**A table of electron affinity, minimum direct gap and ionisation energy for films with (100) faces that contain oxygen**

The table below lists the electron affinity, minimum direct gap and ionisation energy of 8 films with (100) faces that contain oxygen. All values were calculated with LDA using CP2K. The crystal structures were relaxed beforehand with PBEsol, a different method from the one used for these values.

```
crystal,crystal structure,film,electron affinity (eV),minimum direct gap (eV),ionisation energy (eV)
SnO2(100),rutile,9.5 Å,7.027,1.4,8.434
Ga2O3(100),–,"12 Å, Ga at the surface",5.403,2.1,7.474
AlGa3O6(100),–,"12 Å, Al at the surface",4.655,2.4,7.085
TiGeO4(100),Cmmm,6.4 Å,5.595,2.5,8.090
SiGeN2O(100),P2_1,9.6 Å,4.269,3.0,7.167
ZrTiO4(100),C2/m,18.2 Å,4.196,3.3,7.417
ZrO2(100),P4_2/nmc,7.2 Å,2.948,3.4,6.304
MgSiO3(100),C2/m,6.2 Å,3.330,5.0,8.209
```

The electron affinity ranges from 2.948 eV for ZrO2(100) to 7.027 eV for SnO2(100). If we compare the minimum direct gap with the electron affinity, we see a general tendency for a larger minimum direct gap to come with a smaller electron affinity. The tendency is not without exceptions. Compare TiGeO4(100) with Ga2O3(100): the minimum direct gap of TiGeO4(100), 2.5 eV, is larger than the 2.1 eV of Ga2O3(100), and yet the electron affinity of TiGeO4(100), 5.595 eV, is larger than that of Ga2O3(100), 5.403 eV.